All values below come from PBE calculations in VASP and give the change in volume per atom and maximum gap near the Fermi level of 7 fluorine-doped crystals.

\begin{tabular}{lrrrr}
\hline
crystal & crystal structure & defect & change in volume (\%) & max. gap near the Fermi level (eV) \\
\hline
Mn3Cd2O8 & P6\_3mc & F-doped, cell of 26 atoms & 1.360 & 0.614 \\
Ca4Al6O13 & I-43m & F-doped, cell of 46 atoms & 1.892 & 3.470 \\
ZnBe3O4 & Amm2 & F-doped, cell of 32 atoms & 3.196 & 2.854 \\
MgZnO2 & P-4m2 & F-doped, cell of 32 atoms & 2.173 & 1.716 \\
WO3 & ReO3 type & F-doped, cell of 32 atoms & 0.388 & 0.534 \\
Al2O3 & R-3c & F-doped, cell of 40 atoms & 2.637 & 5.300 \\
W3MoO12 & Pmm2 & F-doped, cell of 32 atoms & -0.033 & 0.454 \\
\hline
\end{tabular}

Crystals with a larger maximum gap near the Fermi level tend to have a larger change in volume per atom as well. Exceptions exist, among them F-doped Ca4Al6O13 and F-doped ZnBe3O4. The maximum gap near the Fermi level of F-doped Ca4Al6O13 is larger (3.470 eV versus 2.854 eV), while its change in volume per atom is smaller (1.892 % versus 3.196 %). At the top in maximum gap near the Fermi level stands F-doped Al2O3 with 5.300 eV, at the bottom F-doped W3MoO12 with 0.454 eV.